### Crystals that contain arsenic, band gap, mean nearest-neighbour distance and formation energy

For 18 crystals that contain arsenic I ran PBEsol+D3(BJ) calculations in SIESTA to get the band gap, mean nearest-neighbour distance and formation energy. The values are in the table. Mean atomic masses follow from the formulas alone.

```
crystal      structure  mean atomic mass (u)  band gap (eV)  mean nearest-neighbour distance (Å)  formation energy (eV/atom)
Al5As4N            R3m                  44.9          0.000                               2.2806                     -0.3808
GaInAs2           P3m1                  83.6          0.000                               2.4964                     -0.1883
AlGa6As5N2          Cm                  60.6          0.000                               2.1886                     -0.2996
AlIn4Sb2As3         Cm                  95.5          0.000                               2.5980                     -0.1050
In4SbAs2P         Amm2                  95.2          0.000                               2.6075                     -0.0845
Ga4SbAs2P         Amm2                  72.7          0.000                               2.4237                     -0.2040
Cu3AsS4         Pmn2_1                  49.2          0.000                               2.2313                     -0.2846
Zn2AsBr            R3m                  71.4          0.000                               2.4265                     -0.2318
GaIn4Sb3As2         Cm                 104.4          0.000                               2.6178                     -0.0648
AlIn2SbAs2        Imm2                  88.0          0.157                               2.5882                     -0.1289
AlInSbAs         P-4m2                  84.6          0.186                               2.5888                     -0.1077
In5As2P3           R3m                  81.7          0.285                               2.5552                     -0.1427
AlIn2As3          P3m1                  80.2          0.343                               2.5339                     -0.2148
In7As3P4            Cm                  82.3          0.375                               2.5534                     -0.1316
K5AuAsP         P6_3mc                  62.3          0.692                               2.8876                     -0.4650
Ga3AlAs4         P-43m                  67.0          0.966                               2.4458                     -0.3079
Al5Sb2As3           Cm                  60.3          1.022                               2.4926                     -0.2246
Ga5As2P3           R3m                  59.1          1.228                               2.3665                     -0.3209
```

On the whole the mean nearest-neighbour distance goes up with the mean atomic mass, with some exceptions. GaInAs2 and K5AuAsP do not fit the trend: mean atomic mass 83.6 u against 62.3 u, yet mean nearest-neighbour distance 2.4964 Å against 2.8876 Å, so the mean nearest-neighbour distance of GaInAs2 is smaller.